# Crystals of four elements: formation energy, density and mean nearest-neighbour distance

The values in this table are calculated formation energy, density and mean nearest-neighbour distance for 8 crystals of four elements, obtained with SevenNet-l3i5 as implemented in SevenNet. The mean atomic mass is taken from the formula rather than from the calculations.

| crystal | formation energy (eV/atom) | mean atomic mass (u) | density (g/cm³) | mean nearest-neighbour distance (Å) |
|---|---|---|---|---|
| HfTiCuRu (P4mm) | -0.4616 | 98 | 10.1 | 2.700 |
| CsInSn2O6 (P4/mmm) | -1.2807 | 58 | 6.8 | 2.211 |
| Ba3SrNb2O9 (P-3m1) | -2.8379 | 55 | 5.6 | 2.199 |
| Sr2MgTeO6 (Fm-3m) | -2.3010 | 42 | 5.5 | 2.130 |
| SrZr2SnO6 (P4/mmm) | -2.7218 | 48 | 5.4 | 2.269 |
| ZnCdTeSe (P3m1) | -0.5000 | 96 | 5.4 | 2.640 |
| Si2GeSnO8 (I-4m2) | -1.9265 | 31 | 5.1 | 1.707 |
| MgZnSi2N4 (P2_1) | -1.0215 | 25 | 3.9 | 1.832 |

A higher mean atomic mass is, as a rule, accompanied by a higher density. Compare ZnCdTeSe and Ba3SrNb2O9: the mean atomic mass is 96 u for ZnCdTeSe and 55 u for Ba3SrNb2O9, while the density is 5.4 g/cm³ and 5.6 g/cm³. So the crystal with the higher mean atomic mass here has the lower density.

Density is mean atomic mass divided by volume per atom. The atoms of ZnCdTeSe are heavier on average than those of Ba3SrNb2O9, but their volume per atom is larger, 29.817 Å³ against 16.408 Å³. This makes ZnCdTeSe the less dense of the two. The density is highest for HfTiCuRu (10.1 g/cm³) and lowest for MgZnSi2N4 (3.9 g/cm³).